### Net spin moment per atom and density of crystals that contain vanadium

For 12 crystals that contain vanadium I computed net spin moment per atom and density at the PBE level in the unnamed plane-wave code. The table gives the values.

\begin{tabular}{lrrr}
\hline
crystal & structure & net moment per atom (μB) & density (g/cm³) \\
\hline
VO2 & C2/m & 0.33 & 4.0 \\
Hf2Ti2VSi3 & Pm & 0.08 & 7.4 \\
V4Co2Ni2Si3Ge & Fmm2 & 0.14 & 6.0 \\
Zr2VCoH6 & Amm2 & 0.13 & 5.9 \\
ScZr2V & Pmm2 & 0.26 & 5.5 \\
HfVN2 & Pmma & 0.17 & 10.3 \\
VMn2AlO6 & R3 & 1.00 & 4.7 \\
Nb4VN5 & C2/m & 0.03 & 7.8 \\
VWSi2 & Pmc2\_1 & 0.18 & 8.7 \\
VMnO4 & Pmn2\_1 & 0.67 & 4.4 \\
HfV3O8 & Pm & 0.25 & 3.8 \\
VO2 & I4\_1/amd & 0.33 & 4.2 \\
\hline
\end{tabular}

The net spin moment per atom and the density tend to move in opposite directions: a larger net spin moment per atom usually comes with a lower density. VMn2AlO6 and HfV3O8 are an exception. VMn2AlO6 has the larger net spin moment per atom (1.00 μB against 0.25 μB). Yet its density is higher, at 4.7 g/cm³ against 3.8 g/cm³. Of all the crystals, VMn2AlO6 has the largest net spin moment per atom, at 1.00 μB, and Nb4VN5 has the smallest, at 0.03 μB. Among the entries, 5 crystals contain oxygen. Their mean net spin moment per atom comes to 0.52 μB, while the remaining crystals give 0.14 μB.